For 9 crystals that contain nickel, the formation energy and mean nearest-neighbour distance shown below come from calculations with PBE, run in VASP. The mean atomic mass is not a result of the calculations. It follows directly from the chemical formula.

| crystal | structure | formation energy (eV/atom) | mean atomic mass (u) | mean nearest-neighbour distance (Å) |
|---|---|---|---|---|
| Ni3Au2Pd2Pt | Fmm2 | 0.0827 | 122.24 | 2.65 |
| Fe2CoNi4Pd | C2/m | -0.0384 | 63.98 | 2.53 |
| Ni2PdRuSi8 | P4/mmm | -0.3292 | 45.80 | 2.39 |
| CoNi2PdSi2Ge2 | Pm | -0.4006 | 60.52 | 2.34 |
| Co2NiRuSi8 | Cm | -0.4014 | 41.86 | 2.33 |
| Ni2Pd2PtSi3 | Pm | -0.4078 | 76.20 | 2.35 |
| Ti2NiRu | P4/mmm | -0.5409 | 63.87 | 2.63 |
| Ni3IrSi4 | Pmc2_1 | -0.5520 | 60.08 | 2.32 |
| MgNi2O4 | I4_1/a | -1.3365 | 29.38 | 1.91 |

By and large, the larger the mean nearest-neighbour distance, the higher the mean atomic mass. The tendency has exceptions, among them Ni2PdRuSi8 and CoNi2PdSi2Ge2. Although the mean nearest-neighbour distance of Ni2PdRuSi8 is larger, at 2.39 Å against 2.34 Å, its mean atomic mass is lower: 45.80 u against 60.52 u.